Values of density, mean nearest-neighbour distance and formation energy for crystals of space group R3m

The table lists the density, mean nearest-neighbour distance and formation energy of 17 crystals of space group R3m, calculated with PBE in the unnamed plane-wave code. The mean atomic mass is not a calculated result. It follows from the chemical formula.

| crystal | mean atomic mass (u) | density (g/cm³) | mean nearest-neighbour distance (Å) | formation energy (eV/atom) |
|---|---|---|---|---|
| GdTlTeSe | 142.05 | 7.2 | 3.0965 | -1.2349 |
| EuCdTeS | 106.01 | 6.3 | 2.9116 | -1.1044 |
| Na3SI | 45.59 | 2.5 | 2.8771 | -1.1620 |
| AlGa2In2Sb5 | 100.49 | 5.1 | 2.7383 | -0.1245 |
| Al2Ga2InSb5 | 91.70 | 4.9 | 2.7058 | -0.1424 |
| Cd8TeSe4S3 | 89.93 | 5.1 | 2.6265 | -0.6001 |
| MgSiGe | 41.67 | 3.4 | 2.6090 | 0.0113 |
| ZnCdTeSe | 96.09 | 5.4 | 2.5810 | -0.5566 |
| Ti4CrFe2Cu | 52.34 | 6.4 | 2.5358 | -0.1982 |
| Ga4InP5 | 54.86 | 4.1 | 2.3969 | -0.3715 |
| AlGa7P6N2 | 45.56 | 4.1 | 2.2233 | -0.3177 |
| Nb4MoCN4 | 53.56 | 8.2 | 2.1909 | -0.7189 |
| Nb4WCN4 | 62.35 | 9.6 | 2.1803 | -0.6649 |
| Nb4CrCN4 | 49.17 | 7.8 | 2.1648 | -0.7870 |
| Mg4SiSn3N8 | 37.09 | 4.5 | 1.9531 | -0.3339 |
| TaSi4C5 | 35.33 | 5.2 | 1.9218 | -0.1087 |
| ZnGeN2 | 41.51 | 5.8 | 1.8925 | 0.0181 |

The mean nearest-neighbour distance is largest for GdTlTeSe and smallest for ZnGeN2, at 3.0965 Å and 1.8925 Å respectively. The table shows a broad positive relation between mean atomic mass and mean nearest-neighbour distance: a higher mean atomic mass usually accompanies a larger mean nearest-neighbour distance. A deviation: Nb4WCN4 has mean atomic mass 62.35 u and mean nearest-neighbour distance 2.1803 Å, while MgSiGe has mean atomic mass 41.67 u and mean nearest-neighbour distance 2.6090 Å. Although the mean atomic mass of Nb4WCN4 is higher, its mean nearest-neighbour distance is smaller. Comparison of ZnCdTeSe with Na3SI gives a further exception. For mean atomic mass, ZnCdTeSe gives 96.09 u and Na3SI gives 45.59 u, so ZnCdTeSe has the higher mean atomic mass. For mean nearest-neighbour distance, ZnCdTeSe gives 2.5810 Å and Na3SI gives 2.8771 Å, so the mean nearest-neighbour distance of ZnCdTeSe is smaller. Similar mean atomic mass does not imply similar mean nearest-neighbour distance: Na3SI and AlGa7P6N2 have values of mean atomic mass of 45.59 u and 45.56 u, yet values of mean nearest-neighbour distance of 2.8771 Å and 2.2233 Å.